Computed values for crystals of three elements: elastic constant C11, mean nearest-neighbour distance, elastic constant C12 and density

The table lists the elastic constant C11, mean nearest-neighbour distance, elastic constant C12 and density of 8 crystals of three elements. The values were calculated with PET-OMat-S+D3(BJ) in UPET.

| crystal | C11 (GPa) | mean nearest-neighbour distance (Å) | C12 (GPa) | density (g/cm³) |
|---|---|---|---|---|
| WMoO4 (P-6m2) | 543.83 | 2.06 | 198.9 | 8.23 |
| GaAlP2 (R3m) | 160.07 | 2.36 | 52.3 | 3.26 |
| Ga2TeS (P-6m2) | 82.46 | 2.48 | 20.6 | 4.84 |
| GeSnAs2 (R3m) | 67.69 | 2.60 | 19.0 | 4.80 |
| Ca2BiI (P3m1) | 40.15 | 3.11 | 15.9 | 4.43 |
| K2SnBr6 (Fm-3m) | 21.30 | 2.87 | 12.2 | 3.80 |
| Cs5Sr2Bi3 (I4/mmm) | 23.92 | 3.77 | 9.3 | 4.85 |
| Cs2SnBr6 (Fm-3m) | 16.25 | 2.92 | 9.0 | 4.41 |

WMoO4 has the highest elastic constant C12 in the table (198.9 GPa). The lowest belongs to Cs2SnBr6 (9.0 GPa). Crystals with a higher elastic constant C11 mostly have a higher elastic constant C12 as well. Cs5Sr2Bi3 goes against this tendency when set beside K2SnBr6. Its elastic constant C11 is higher (23.92 GPa against 21.30 GPa). Its elastic constant C12 is lower (9.3 GPa against 12.2 GPa).